# Results for crystals that contain bismuth: mean nearest-neighbour distance, longitudinal speed of sound, Debye temperature and elastic constant C12

The table lists the mean nearest-neighbour distance, longitudinal speed of sound, Debye temperature and elastic constant C12 of 10 crystals that contain bismuth, which we calculate with PBEsol in the unnamed code.

| crystal | structure | mean nearest-neighbour distance (Å) | longitudinal speed of sound (km/s) | elastic Debye temperature (K) | C12 (GPa) |
|---|---|---|---|---|---|
| YPdBi | half-Heusler | 2.8689 | 3.95 | 244 | 61.2 |
| Li7BiO6 | R3 | 1.9290 | 5.96 | 535 | 49.8 |
| YNiBi | half-Heusler | 2.7673 | 4.26 | 292 | 43.0 |
| Al2InBiAs2 | P3m1 | 2.5642 | 3.75 | 207 | 33.5 |
| LaNiBi | half-Heusler | 2.8699 | 3.85 | 245 | 31.1 |
| LiMgBi | half-Heusler | 2.8061 | 3.16 | 198 | 29.9 |
| InBi | zinc blende | 2.9105 | 2.79 | 141 | 29.6 |
| In5Bi2P3 | I-4m2 | 2.6440 | 3.61 | 200 | 26.4 |
| LaBi | rock salt | 3.2786 | 3.32 | 188 | 12.7 |
| NaMgBi | P4/nmm | 3.0551 | 2.97 | 181 | 6.3 |

Sorting by Debye temperature, we find that the mean nearest-neighbour distance mostly falls as the Debye temperature rises. A case that does not fit is the comparison of LaNiBi (Debye temperature 245 K, mean nearest-neighbour distance 2.8699 Å) with In5Bi2P3 (Debye temperature 200 K, mean nearest-neighbour distance 2.6440 Å), where the higher Debye temperature is accompanied by a larger mean nearest-neighbour distance. Among the crystals, LaBi reaches the largest mean nearest-neighbour distance with 3.2786 Å, while Li7BiO6 shows the smallest mean nearest-neighbour distance with 1.9290 Å.